Table of calculated elastic constant C13, bulk modulus and lattice parameter a for crystals of space group I-4 that contain oxygen

This section reports calculated elastic constant C13, bulk modulus and lattice parameter a for 11 crystals of space group I-4 that contain oxygen. All values were obtained with r2SCAN as implemented in the unnamed plane-wave code.

| crystal | C13 (GPa) | bulk modulus (GPa) | a (Å) |
|---|---|---|---|
| BeSeO4 | 29.0 | 34 | 4.66 |
| ZrHfTiGeO8 | 130.9 | 226 | 4.91 |
| SiGeO4 | 22.3 | 28 | 4.96 |
| GaPO4 | 22.8 | 26 | 4.91 |
| BPO4 | 50.7 | 64 | 4.35 |
| ScAsO4 | 5.1 | 9 | 5.72 |
| ZrHfGe2O8 | 142.2 | 233 | 4.86 |
| AlPO4 | 14.7 | 21 | 5.00 |
| BeSO4 | 29.6 | 36 | 4.49 |
| ScSbO4 | 4.5 | 8 | 6.06 |
| BeTeO4 | 19.7 | 24 | 4.91 |

In general, the bulk modulus is higher where the elastic constant C13 is higher, with some exceptions. Not every pair follows the trend, however. GaPO4 has a higher elastic constant C13 than SiGeO4, with 22.8 GPa compared with 22.3 GPa, but its bulk modulus of 26 GPa is lower than the 28 GPa of SiGeO4.